**Calculated shear modulus, density of states near the Fermi level and transverse speed of sound of crystals that contain carbon**

Calculations with PBEsol in ABINIT supply the shear modulus, density of states near the Fermi level and transverse speed of sound of 10 crystals that contain carbon, and these values make up the table below.

| crystal | shear modulus (GPa) | DOS within 0.2 eV of the Fermi level (states/eV per atom) | transverse speed of sound (km/s) |
|---|---|---|---|
| NbC (rock salt) | 214 | 0.36 | 5.204 |
| ZrC (rock salt) | 172 | 0.15 | 5.052 |
| TaC (rock salt) | 232 | 0.31 | 3.979 |
| VC (rock salt) | 229 | 0.55 | 6.197 |
| TiTaCN (P4/mmm) | 217 | 0.36 | 4.574 |
| Hf2TaC3 (P-3m1) | 214 | 0.23 | 3.985 |
| HfTa2C3 (I4/mmm) | 223 | 0.29 | 3.977 |
| ZrTaCN (P4/mmm) | 194 | 0.32 | 4.221 |
| Hf2TiC3 (P-3m1) | 184 | 0.15 | 4.165 |
| Ti4C3N (Pm-3m) | 208 | 0.22 | 6.362 |

Of the crystals in the table, TaC has the highest shear modulus, at 232 GPa, and ZrC the lowest, at 172 GPa. In most cases, the crystals whose density of states near the Fermi level is higher are also those whose shear modulus is higher. One exception is NbC. Its density of states near the Fermi level of 0.36 states/eV per atom exceeds the 0.31 states/eV per atom of TaC, while its shear modulus, at 214 GPa, is lower than that of TaC, at 232 GPa. As one element descends its group in the series VC 229 GPa, NbC 214 GPa, TaC 232 GPa, the shear modulus shows no consistent rise or fall.